## Maximum gap near the Fermi level and maximum atomic spin moment of point defects in crystals that contain gallium

The table below lists the maximum gap near the Fermi level and maximum atomic spin moment of 10 point defects in crystals that contain gallium, calculated with PBE+D3(BJ) in GPAW 26.7.0. Before these calculations, all structures were relaxed with a different method, PBEsol.

```
crystal    crystal structure                                      defect  max. gap near the Fermi level (eV)  max. spin moment of an atom (μB)
AlGaO3                   R32                                    12.5% Ge                                3.10                              0.25
GaN                 wurtzite            N interstitial, cell of 37 atoms                                0.47                              0.21
GaAlN2                  P3m1                Al vacancy, cell of 35 atoms                                2.22                              0.24
MgGa2O4                 Imma  Ga vacancy (4-fold site), cell of 27 atoms                                2.12                              0.38
Sr3GaN3               P6_3/m                Sr vacancy, cell of 27 atoms                                0.46                              0.15
Ga2CdO4               spinel                Cd vacancy, cell of 27 atoms                                1.62                              0.28
ZnAlGaO4                Imma                  Ag-doped, cell of 28 atoms                                1.99                              0.40
Al3GaO6                   R3                  Zn-doped, cell of 40 atoms                                4.42                              0.11
Al3GaB2N6               P31m                 B vacancy, cell of 35 atoms                                2.74                              0.24
InGaZnO4                 R3m                  Hg-doped, cell of 28 atoms                                0.45                              0.18
```

Knowing the maximum gap near the Fermi level of a crystal in this set tells us little about its maximum atomic spin moment. The maximum gap near the Fermi level ranges from 0.45 eV for Hg-doped InGaZnO4 to 4.42 eV for Zn-doped Al3GaO6. Averaged over the 5 crystals that contain aluminium, the maximum gap near the Fermi level is 2.89 eV. For the remaining crystals the mean is 1.02 eV.